## Summary of net spin moment per atom and density for crystals that contain iron

The following table summarises net spin moment per atom and density for 17 crystals that contain iron. The values were computed in VASP at the PBEsol level. The mean atomic mass follows directly from the formula of each crystal and is not a calculated result.

```
crystal	net moment per atom (μB)	density (g/cm³)	mean atomic mass (u)
FeNi3PtIr3 (P-4m2)	0.38	16.640	125
FeNi2Pt3 (P4/mmm)	0.86	16.122	126
FeCoNiPt (P4/mmm)	1.38	12.785	92
Fe2Pd5Pt (P4/mmm)	1.07	12.405	105
Fe2CoNi2Pd3 (Amm2)	1.25	10.197	76
FeCo2Ni4Ag (Pmm2)	1.01	9.529	65
AlFeCu3Pd3 (P-4m2)	0.45	9.495	74
Fe3Co (Pmma)	2.26	8.569	57
Fe2SbSe (P-6m2)	0.58	8.366	78
ZrFePbBiO6 (Imm2)	0.50	7.807	66
Fe3Si (Fm-3m)	1.20	7.674	49
V7Fe6 (R-3m)	0.33	7.560	53
Y6Fe3Cu (P-3)	0.06	5.925	76
Ca2FeNiO6 (P4/mmm)	0.36	4.729	29
Fe2NClF2 (Pmmm)	0.70	4.724	33
FeCu2SnS4 (I-42m)	0.47	4.688	54
CaMg9FeCo (P-6m2)	0.18	2.476	31
```

At the ends of the range of the density stand FeNi3PtIr3 (16.640 g/cm³) and CaMg9FeCo (2.476 g/cm³). A general tendency is seen: as the density becomes higher, the mean atomic mass mostly becomes higher too. An exception is seen for Fe3Co and Y6Fe3Cu: Fe3Co has the higher density of the two (8.569 g/cm³ against 5.925 g/cm³), yet its mean atomic mass is lower (57 u against 76 u). The volume per atom is 21.4 Å³ for Y6Fe3Cu and 11.0 Å³ for Fe3Co. This difference is why Y6Fe3Cu is less dense although its atoms are heavier: density is mean atomic mass divided by volume per atom. Averaged over the 4 crystals that contain platinum, the density is 14.488 g/cm³. For the remaining crystals the average is 7.057 g/cm³.